# The ionisation energy, minimum direct gap and electron affinity of films with (010) faces

For 7 films with (010) faces we tabulate the ionisation energy, minimum direct gap and electron affinity. These are computed results, obtained with vdW-DF2 using SIESTA. We take the structures as relaxed with PBE, a separate method from the one behind the tabulated values.

<table>
<tr><th>crystal</th><th>crystal structure</th><th>film</th><th>ionisation energy (eV)</th><th>minimum direct gap (eV)</th><th>electron affinity (eV)</th></tr>
<tr><td>ScInN2(010)</td><td>C2/m</td><td>6.5 Å</td><td>4.54</td><td>0.36</td><td>4.182</td></tr>
<tr><td>Al5GaSb6(010)</td><td>Cm</td><td>13.2 Å</td><td>4.80</td><td>1.19</td><td>3.873</td></tr>
<tr><td>GeSnS2(010)</td><td>Cm</td><td>7.9 Å</td><td>4.90</td><td>1.25</td><td>3.855</td></tr>
<tr><td>ZnAs(010)</td><td>Pbca</td><td>7.3 Å</td><td>5.09</td><td>1.22</td><td>3.975</td></tr>
<tr><td>MgSiN2(010)</td><td>Pna2_1</td><td>16.2 Å</td><td>5.64</td><td>3.27</td><td>2.571</td></tr>
<tr><td>TiGeO4(010)</td><td>Cmmm</td><td>9.8 Å</td><td>7.72</td><td>0.61</td><td>7.110</td></tr>
<tr><td>GeSnO4(010)</td><td>Cmmm</td><td>6.6 Å</td><td>7.86</td><td>1.07</td><td>6.784</td></tr>
</table>

As a general trend, a crystal with a larger electron affinity tends to have a smaller minimum direct gap. One case running against this is ZnAs(010), whose electron affinity (3.975 eV) exceeds that of Al5GaSb6(010) (3.873 eV) while its minimum direct gap (1.22 eV) is larger than that of Al5GaSb6(010) (1.19 eV). Of the crystals listed, TiGeO4(010) has the largest electron affinity (7.110 eV) and MgSiN2(010) the smallest (2.571 eV).